Table of distance to the site's neighbours, substitution energy, change in volume per atom and density of states near the Fermi level for indium-doped crystals

The distance to the site's neighbours, substitution energy, change in volume per atom and density of states near the Fermi level of 17 indium-doped crystals follow. They were calculated with the unnamed code, using r2SCAN.

```
crystal      crystal structure                      defect  mean distance to neighbours (Å)  substitution energy (eV)  change in volume (%)  DOS within 0.4 eV of the Fermi level (states/eV per atom)
Y2ZnPt                  P4/mmm  In-doped, cell of 32 atoms                           3.3173                    -0.340                 1.260                                                       0.54
Y3Ti3Al2C2                P4mm  In-doped, cell of 30 atoms                           3.1896                    -0.336                 0.503                                                       0.64
CuAu3Sn4                 P-3m1  In-doped, cell of 32 atoms                           2.8099                    -0.323                -0.505                                                       0.29
Cu3Sn                 P6_3/mmc  In-doped, cell of 24 atoms                           2.7426                    -0.123                -0.128                                                       0.26
NaLiSn4As4                P2/m  In-doped, cell of 30 atoms                           2.6660                     0.011                 0.861                                                       0.21
Ba3Al3Ga2             P6_3/mmc  In-doped, cell of 32 atoms                           2.8551                     0.042                 1.256                                                       0.40
LaYZn5Pd5                 P3m1  In-doped, cell of 36 atoms                           2.7741                     0.214                 1.310                                                       0.41
Y3SnC                    Pm-3m  In-doped, cell of 40 atoms                           3.4531                     0.277                 0.170                                                       0.40
Si3GeSn                    R3m  In-doped, cell of 30 atoms                           2.5478                     0.385                -0.267                                                       0.08
Si5Sn3                     R3m  In-doped, cell of 32 atoms                           2.6133                     0.439                -0.071                                                       0.10
Si8GeC7                     Pm  In-doped, cell of 32 atoms                           2.1900                     0.825                 2.791                                                       0.01
Ti2Ta2Si3Ge                 Pm  In-doped, cell of 32 atoms                           2.8080                     0.854                 1.435                                                       0.55
AlRu                 CsCl type  In-doped, cell of 32 atoms                           2.7529                     0.947                 1.814                                                       0.62
SiGe6C                    P3m1  In-doped, cell of 32 atoms                           2.5274                     0.962                 1.385                                                       0.12
Si9GeC2                     Cm  In-doped, cell of 24 atoms                           2.1747                     1.524                 2.204                                                       0.17
ZrHfTi2Si4                 P-1  In-doped, cell of 32 atoms                           2.7743                     1.836                 2.060                                                       0.36
TiRuO4                    Cmmm  In-doped, cell of 24 atoms                           2.1262                     4.990                 2.915                                                       0.25
```

The change in volume per atom is largest for In-doped TiRuO4, 2.915 %, and smallest for In-doped CuAu3Sn4, -0.505 %. As a rule, the change in volume per atom is larger where the substitution energy is higher. The rule is not strict.

Compare In-doped Si3GeSn and In-doped Y2ZnPt. The substitution energy of In-doped Si3GeSn is higher: 0.385 eV against -0.340 eV. But its change in volume per atom is smaller: -0.267 % against 1.260 %. Of the crystals listed, 6 contain tin. Mean change in volume per atom: 0.010 %. Mean for the remainder: 1.721 %.